## Density and volume per atom of crystals that contain lead

Calculated values of density and volume per atom for 12 crystals that contain lead follow. Method: PBE, program: VASP. The column of mean atomic mass was taken from the formulas, not computed.

```json
[
  {"crystal": "TaPb", "structure": "P4/nmm", "density (g/cm³)": 12.83, "mean atomic mass (u)": 194, "volume per atom (Å³)": 25.1},
  {"crystal": "CdPb3Te2", "structure": "P-4m2", "density (g/cm³)": 8.35, "mean atomic mass (u)": 165, "volume per atom (Å³)": 32.8},
  {"crystal": "Pb2Se", "structure": "F-43m", "density (g/cm³)": 8.07, "mean atomic mass (u)": 164, "volume per atom (Å³)": 33.8},
  {"crystal": "Pb4TeSe3", "structure": "P4/mmm", "density (g/cm³)": 7.86, "mean atomic mass (u)": 149, "volume per atom (Å³)": 31.5},
  {"crystal": "ScPb", "structure": "P-1", "density (g/cm³)": 8.21, "mean atomic mass (u)": 126, "volume per atom (Å³)": 25.5},
  {"crystal": "PbO", "structure": "WC type", "density (g/cm³)": 10.21, "mean atomic mass (u)": 112, "volume per atom (Å³)": 18.2},
  {"crystal": "SnPb5O6", "structure": "P4mm", "density (g/cm³)": 7.83, "mean atomic mass (u)": 104, "volume per atom (Å³)": 22.1},
  {"crystal": "AuPbCl3", "structure": "P6/mmm", "density (g/cm³)": 4.98, "mean atomic mass (u)": 102, "volume per atom (Å³)": 34.1},
  {"crystal": "Fe2PbO", "structure": "P6/mmm", "density (g/cm³)": 8.65, "mean atomic mass (u)": 84, "volume per atom (Å³)": 16.1},
  {"crystal": "PbO2", "structure": "I-42m", "density (g/cm³)": 8.07, "mean atomic mass (u)": 80, "volume per atom (Å³)": 16.4},
  {"crystal": "ZrPbO4", "structure": "P4/mmm", "density (g/cm³)": 8.26, "mean atomic mass (u)": 60, "volume per atom (Å³)": 12.1},
  {"crystal": "TiPbO4", "structure": "F-43m", "density (g/cm³)": 7.68, "mean atomic mass (u)": 53, "volume per atom (Å³)": 11.5}
]
```

The mean atomic mass and the volume per atom tend to increase together across the table. Compare TaPb with AuPbCl3: mean atomic mass 194 u and 102 u, volume per atom 25.1 Å³ and 34.1 Å³. Here the higher mean atomic mass comes with the smaller volume per atom.